**Table of density and effective hole mass for crystals of three elements**

Values of density and effective hole mass for 9 crystals of three elements are given below. They were computed with VASP using r2SCAN.

| crystal | density (g/cm³) | hole mass (mₑ) |
|---|---|---|
| BaSrS3 (I4_1md) | 3.853 | 1.070 |
| ThPtSn (half-Heusler) | 11.540 | 0.175 |
| Zn3CdO4 (Cm) | 5.978 | 0.474 |
| Cd5Te4Se (Imm2) | 5.641 | 0.222 |
| ZrTi3O8 (Immm) | 4.544 | 2.169 |
| Y2CdS4 (spinel) | 3.905 | 0.566 |
| Ge4SnC (P2_1) | 5.828 | 0.163 |
| MnCuO2 (P-1) | 5.446 | 2.051 |
| Al3GaOs2 (C2) | 10.601 | 0.186 |

The largest value of effective hole mass belongs to ZrTi3O8 (2.169 mₑ), the smallest to Ge4SnC (0.163 mₑ). In most cases, the larger the effective hole mass, the lower the density. The tendency does not hold for ZrTi3O8 compared with BaSrS3. Although ZrTi3O8 has the larger effective hole mass (2.169 mₑ, against 1.070 mₑ for BaSrS3), its density of 4.544 g/cm³ is higher than the 3.853 g/cm³ of BaSrS3. Crystals that contain oxygen (3 entries) have a mean effective hole mass of 1.565 mₑ, the others one of 0.397 mₑ.